None of the numbers below were measured. The mean nearest-neighbour distance and surface energy of these 16 films with (010) faces were calculated with PET-MAD-S 1.6 in UPET.

```
crystal,crystal structure,film,mean nearest-neighbour distance (Å),surface energy (J/m²)
AlGaInP3(010),Cm,6.0 Å,2.37,0.9
Si2Ge3Sn2C(010),Cm,7.8 Å,2.21,0.6
Ba2ZnAsN(010),P2_1/m,6.2 Å,2.23,0.9
Al2SbP(010),Cm,4.1 Å,2.38,0.6
NbVP2(010),Imm2,6.6 Å,2.43,2.4
CaZrGa2Pb2(010),Amm2,6.5 Å,2.89,0.9
Ti2Al2CN(010),Imm2,6.2 Å,2.04,1.5
CaV2O6(010),C2/m,5.5 Å,1.75,0.4
Sn2Sb2Se5(010),Cm,11.8 Å,2.67,0.1
Ga3AlN4(010),Cm,8.0 Å,1.87,2.1
W2MoN3(010),Cm,7.2 Å,2.11,2.1
WMo(010),Cmmm,9.0 Å,2.65,3.3
GaIn2As2P(010),Cm,8.3 Å,2.45,0.6
WMo4(010),Fmmm,4.4 Å,2.57,2.9
BiSb(010),P2_1/m,6.7 Å,2.87,0.5
ZrHfSi2(010),Pmc2_1,15.9 Å,2.55,2.3
```

No crystal in the table exceeds the mean nearest-neighbour distance of CaZrGa2Pb2(010), at 2.89 Å, and none falls below that of CaV2O6(010), at 1.75 Å. Sorting the crystals by mean nearest-neighbour distance does not bring any clear order to their surface energies. The mean nearest-neighbour distance barely differs between Sn2Sb2Se5(010) (2.67 Å) and WMo(010) (2.65 Å), but the surface energy clearly does, at 0.1 J/m² and 3.3 J/m².